The table lists band gap and mean nearest-neighbour distance for 15 crystals of four elements, all computed with r2SCAN in GPAW 26.7.0.

```
crystal,band gap (eV),mean nearest-neighbour distance (Å)
Ce2GaSb4As (I4mm),0.000,3.1247
Nb4AlRuC2 (P-3m1),0.000,2.3358
Zn2SiSnBi4 (I-4),0.000,2.7362
Cs2SnPCl (P-6m2),0.000,3.1370
AuPdSn6Bi2 (P2),0.000,2.8465
TiTaNbC3 (Pm),0.000,2.1922
HfTi2MoSi4 (Pmm2),0.000,2.5690
Ge6Te2Se3S (C2/m),0.000,2.7626
KGa2AuTe4 (I-4),0.000,2.7334
Sn4TeSeS2 (C2/m),0.000,2.9183
Cs2AgSbBr6 (Fm-3m),1.110,3.0394
ZnCd3Se2S2 (P3m1),1.153,2.5130
Ni2PtRuSi4 (Pm),0.000,2.3448
ZnCd2Br4F2 (I4/mmm),2.577,2.3281
TiNbWSi6 (P2),0.000,2.5350
```

The largest mean nearest-neighbour distance belongs to Cs2SnPCl (3.1370 Å) and the smallest to TiTaNbC3 (2.1922 Å). In this set, the band gap shows no clear trend with the mean nearest-neighbour distance. With almost equal mean nearest-neighbour distance (2.3448 Å and 2.3281 Å), Ni2PtRuSi4 and ZnCd2Br4F2 still differ clearly in band gap (0.000 eV and 2.577 eV).